Each of the 7 films that contain selenium in the table has its electron affinity and band gap listed, as calculated with HISS in the unnamed code. Before these calculations, the structures were relaxed with HSE06.

```
crystal          crystal structure    film  electron affinity (eV)  band gap (eV)
Mg2ZnCdSe4(100)              I-42m   5.9 Å                     4.9          1.980
Ag2SeO4(001)                  Fddd  15.7 Å                     4.6          3.398
Zn3Hg2Se5(100)                Imm2   4.1 Å                     3.5          2.962
Ba2HfSe4(100)               I4/mmm  12.8 Å                     3.4          1.690
ZnSe(11-20)                    R3m   8.0 Å                     3.3          3.431
SrAlGaSe4(100)              P4/nbm   7.7 Å                     3.3          3.829
Mg2CdSeS2(100)              Cmc2_1  18.5 Å                     3.2          3.962
```

Mg2ZnCdSe4(100) tops the table in electron affinity with 4.9 eV, while Mg2CdSeS2(100) comes last with 3.2 eV. Crystals with a larger electron affinity mostly have a smaller band gap. Ag2SeO4(001) and Ba2HfSe4(100) go against this. The electron affinity is 4.6 eV for Ag2SeO4(001) and 3.4 eV for Ba2HfSe4(100), while the band gap is 3.398 eV for Ag2SeO4(001) and 1.690 eV for Ba2HfSe4(100), so Ag2SeO4(001) has the larger band gap despite its larger electron affinity.